Calculations with PBE in VASP 6.6.1 gave the lattice parameter a and net spin moment per atom listed here for 7 crystals of space group Fd-3m that contain carbon.

```
crystal,a (Å),net moment per atom (μB)
Ta3Co3C,11.30,0.18
V3Co3C,10.69,0.00
Nb3Co3C,11.35,0.20
Co3Pt3C,11.19,0.80
Mg2Ti3NiC,11.78,0.00
Ta3NbFe2C,11.71,0.45
Mn2Mo4C,11.36,0.32
```

Here the net spin moment per atom shows no consistent relation to the lattice parameter a. The net spin moment per atom follows no steady trend in the series V3Co3C 0.00 μB, Nb3Co3C 0.20 μB, Ta3Co3C 0.18 μB.